The table below lists the minimum direct gaps I have calculated so far for 8 crystals of space group C2/m that contain oxygen, using LDA in VASP. I did not relax the structures in this step. They come from an earlier relaxation with PBE. The mean atomic mass column is taken from the formulas and not from any of the runs.

```
crystal    minimum direct gap (eV)  mean atomic mass (u)
YAl3O6                       4.315                  26.6
AlGaO3                       3.235                  28.9
Y2Si2O7                      4.609                  31.5
Ga2O3                        1.929                  37.5
TaAlO4                       4.274                  45.3
Sr2ZrSnO6                    3.736                  48.1
SnO2                         0.819                  50.2
InCu7O4                      0.685                  52.0
```

The minimum direct gap ranges from 0.685 eV for InCu7O4 to 4.609 eV for Y2Si2O7. Broadly, a crystal with a higher mean atomic mass has a smaller minimum direct gap in these results. I note an exception in TaAlO4 compared with AlGaO3: its mean atomic mass is higher (45.3 u versus 28.9 u), while its minimum direct gap is larger (4.274 eV versus 3.235 eV).